Calculations with r2SCAN in the unnamed plane-wave code gave the volume per atom, formation energy and shear modulus of the 10 crystals of three elements shown below.

| crystal | structure | volume per atom (Å³) | formation energy (eV/atom) | shear modulus (GPa) |
|---|---|---|---|---|
| Al3InO6 | R-3 | 10.048 | -2.8054 | 115 |
| ThVB4 | Cmmm | 10.953 | -0.7049 | 186 |
| Cu2PtRh | P4mm | 13.064 | -0.0211 | 77 |
| PdPtSi2 | Pmn2_1 | 14.921 | -0.6135 | 77 |
| GaBP2 | Pmc2_1 | 15.607 | -0.3178 | 93 |
| TiAl2Pt | P3m1 | 15.655 | -0.4536 | 58 |
| Sc4Al3Ru | Im-3m | 18.427 | -0.5547 | 62 |
| Y3ScCu4 | Im-3m | 19.838 | -0.2313 | 37 |
| Ga2SbAs | P-4m2 | 25.722 | -0.3094 | 40 |
| Hg4SeS3 | Cm | 26.898 | -0.2284 | 14 |

The highest shear modulus in the table belongs to ThVB4 (186 GPa), the lowest to Hg4SeS3 (14 GPa). The shear modulus and the volume per atom broadly move in opposite directions across the table. The trend does not hold for GaBP2 against Cu2PtRh. Although GaBP2 has a higher shear modulus, 93 GPa compared with 77 GPa, its volume per atom of 15.607 Å³ is larger than the 13.064 Å³ of Cu2PtRh.